Below are the band gap and mean nearest-neighbour distance of 6 crystals of space group P-4m2 that contain arsenic. None of these numbers comes from experiment. They were all calculated in GPAW at the LDA level.

```
crystal     band gap (eV)  mean nearest-neighbour distance (Å)
B2SbAs               0.79                                2.120
Al2SbAs              0.66                                2.511
Li2ZnCdAs2           0.28                                2.571
Ga3InAs4             0.15                                2.465
RbGaCuAs2            0.00                                2.638
GaIn5As6             0.00                                2.569
```

For RbGaCuAs2 the mean nearest-neighbour distance is 2.638 Å. No crystal in the table goes above that. For B2SbAs it is 2.120 Å, and none goes below. A rough rule holds in this set. A larger mean nearest-neighbour distance tends to come with a smaller band gap. Treat it as a tendency only. Here is a case that breaks the rule. Al2SbAs has a mean nearest-neighbour distance of 2.511 Å, Ga3InAs4 one of 2.465 Å. So the mean nearest-neighbour distance is larger for Al2SbAs. Its band gap is 0.66 eV, though, and that is larger than 0.15 eV for Ga3InAs4.